# Results for point defects in crystals that contain molybdenum: change in volume per atom and distance to the site's neighbours

This memo covers 10 point defects in crystals that contain molybdenum. For each one the table gives change in volume per atom and distance to the site's neighbours, as calculated with SevenNet-0+D3(BJ) in SevenNet 0.13.0.

| crystal | crystal structure | defect | change in volume (%) | mean distance to neighbours (Å) |
|---|---|---|---|---|
| WMoSeS3 | P3m1 | I-doped, cell of 24 atoms | 1.99 | 2.76 |
| Mo2TeSe3 | P3m1 | Sc-doped, cell of 24 atoms | 0.63 | 2.71 |
| Mo2SeS3 | P3m1 | Br-doped, cell of 24 atoms | 2.31 | 2.59 |
| WMo3Se8 | P-6m2 | Ta-doped, cell of 36 atoms | 0.14 | 2.57 |
| MoTeSe | P-6m2 | Cl-doped, cell of 24 atoms | 0.73 | 2.55 |
| Mo4SeS7 | P3m1 | 4.76% As | 1.43 | 2.54 |
| MoSnS4 | P-6m2 | P-doped, cell of 24 atoms | -0.07 | 2.45 |
| Mo4TeSe4S3 | Pm | P-doped, cell of 24 atoms | -0.97 | 2.44 |
| WMo3SeS7 | P3m1 | P-doped, cell of 48 atoms | 0.04 | 2.44 |
| WMo3S8 | P-6m2 | 16.7% Re | -1.02 | 2.40 |

For change in volume per atom, the range runs from -1.02 % for WMo3S8 with 16.7% Re up to 2.31 % for Br-doped Mo2SeS3. Sorting by change in volume per atom mostly sorts by distance to the site's neighbours as well: crystals with a larger change in volume per atom generally show a larger distance to the site's neighbours. Mo4SeS7 with 4.76% As goes against this: its change in volume per atom is larger than that of Sc-doped Mo2TeSe3 (1.43 % against 0.63 %), yet its distance to the site's neighbours is smaller (2.54 Å against 2.71 Å).